**Volume per atom, degree of spin polarisation near the Fermi level and density of crystals that contain hydrogen**

Calculations with PBE in the unnamed plane-wave code provide the volume per atom, degree of spin polarisation near the Fermi level and density of the 10 crystals that contain hydrogen compiled below.

```json
[
  {"crystal": "BaLiTiH6", "structure": "F-43m", "volume per atom (Å³)": 13.704, "degree of spin polarisation (%)": 100.0, "density (g/cm³)": 2.7},
  {"crystal": "LiTiPbH6", "structure": "F-43m", "volume per atom (Å³)": 11.610, "degree of spin polarisation (%)": 57.5, "density (g/cm³)": 4.3},
  {"crystal": "NaMn2HO5", "structure": "Cm", "volume per atom (Å³)": 11.582, "degree of spin polarisation (%)": 88.3, "density (g/cm³)": 3.4},
  {"crystal": "TiFe2SnH2", "structure": "Amm2", "volume per atom (Å³)": 10.928, "degree of spin polarisation (%)": 41.2, "density (g/cm³)": 7.1},
  {"crystal": "ZrTiFe2H2", "structure": "Amm2", "volume per atom (Å³)": 10.501, "degree of spin polarisation (%)": 17.3, "density (g/cm³)": 6.7},
  {"crystal": "HfTiFe2H2", "structure": "Amm2", "volume per atom (Å³)": 10.389, "degree of spin polarisation (%)": 12.5, "density (g/cm³)": 9.1},
  {"crystal": "Zr2VCoH6", "structure": "Amm2", "volume per atom (Å³)": 8.388, "degree of spin polarisation (%)": 15.6, "density (g/cm³)": 5.9},
  {"crystal": "FeNiH4", "structure": "Cmmm", "volume per atom (Å³)": 6.591, "degree of spin polarisation (%)": 72.0, "density (g/cm³)": 5.0},
  {"crystal": "CoH", "structure": "rock salt", "volume per atom (Å³)": 6.344, "degree of spin polarisation (%)": 56.3, "density (g/cm³)": 7.8},
  {"crystal": "CrH2", "structure": "fluorite", "volume per atom (Å³)": 5.795, "degree of spin polarisation (%)": 24.9, "density (g/cm³)": 5.2}
]
```

The lowest degree of spin polarisation near the Fermi level in the table is that of HfTiFe2H2 (12.5 %), and the highest degree of spin polarisation near the Fermi level is that of BaLiTiH6 (100.0 %). The data show a tendency for the degree of spin polarisation near the Fermi level to be lower in crystals whose density is higher. Comparing CoH with Zr2VCoH6 gives a counterexample. The density of CoH (7.8 g/cm³) exceeds that of Zr2VCoH6 (5.9 g/cm³), while the degree of spin polarisation near the Fermi level of CoH (56.3 %) is higher than that of Zr2VCoH6 (15.6 %).

Densities from PBE tend to be slightly too low, because the calculated volumes are usually slightly larger than measured.